## Point defects in crystals that contain iodine, computed gap between filled and empty levels and maximum atomic spin moment

For 7 point defects in crystals that contain iodine, the gap between filled and empty levels and maximum atomic spin moment were calculated with PBEsol using GPAW 26.7.0. The results are collected in the following table. All calculations start from geometries relaxed with PBE.

```
crystal      crystal structure                                      defect  gap between filled and empty levels (eV)  max. spin moment of an atom (μB)
Li4IN                     R-3m  Li vacancy (6-fold site), cell of 23 atoms                                     0.000                              0.15
Cs3La3Si2I4                 Cc                  Hf-doped, cell of 24 atoms                                     0.196                              0.17
PbICl                     Pnma                  Te-doped, cell of 24 atoms                                     0.000                              0.26
LiIO3                     P6_3                 I vacancy, cell of 29 atoms                                     1.045                              0.27
MgI2                         –           Te-doped, sheet, cell of 36 atoms                                     0.000                              0.28
Ba2I2O                    Ibam                                      25% Se                                     0.080                              0.29
BaIF                    P4/nmm                  Te-doped, cell of 24 atoms                                     0.155                              0.33
```

For these crystals, knowing the maximum atomic spin moment gives little indication of the gap between filled and empty levels.